# Debye temperature and minimum optical phonon frequency of crystals that contain arsenic

Calculated with PET-OMAD-S in UPET: Debye temperature and minimum optical phonon frequency of 11 crystals that contain arsenic. The mean atomic mass is not a calculated result. It follows from the formula.

\begin{tabular}{lrrr}
\hline
crystal & mean atomic mass (u) & elastic Debye temperature (K) & min. optical phonon at Γ (cm⁻¹) \\
\hline
B5SbAs2P2 (R3m) & 39 & 637.5 & 75.4 \\
Al7InAs3P5 (Cm) & 43 & 404.2 & 52.4 \\
AlGa2AsP2 (I-4m2) & 51 & 390.2 & 79.7 \\
Al3SbAs2 (I-4m2) & 59 & 326.2 & 69.3 \\
CdSiAsP (I2\_12\_12\_1) & 62 & 319.3 & 49.3 \\
Mo2BAs (P-6m2) & 69 & 558.5 & 202.5 \\
Zn4SiSn3As8 (C2) & 78 & 267.9 & 43.3 \\
AlIn2SbAs2 (Imm2) & 88 & 243.2 & 48.0 \\
TaNb5As6 (P-6m2) & 91 & 405.9 & 62.5 \\
In4SbAs2P (R3m) & 95 & 225.0 & 31.1 \\
LaSb2As3 (P-6m2) & 101 & 221.6 & 49.1 \\
\hline
\end{tabular}

Mo2BAs has the highest minimum optical phonon frequency in the table, 202.5 cm⁻¹. In4SbAs2P has the lowest, 31.1 cm⁻¹. The table shows a tendency: a higher minimum optical phonon frequency goes mostly with a higher Debye temperature. AlGa2AsP2 and TaNb5As6 go against this. AlGa2AsP2 has the higher minimum optical phonon frequency (79.7 cm⁻¹ against 62.5 cm⁻¹), yet its Debye temperature is lower: 390.2 K against 405.9 K. These results say nothing about whether each crystal can be made. A few exist only on paper.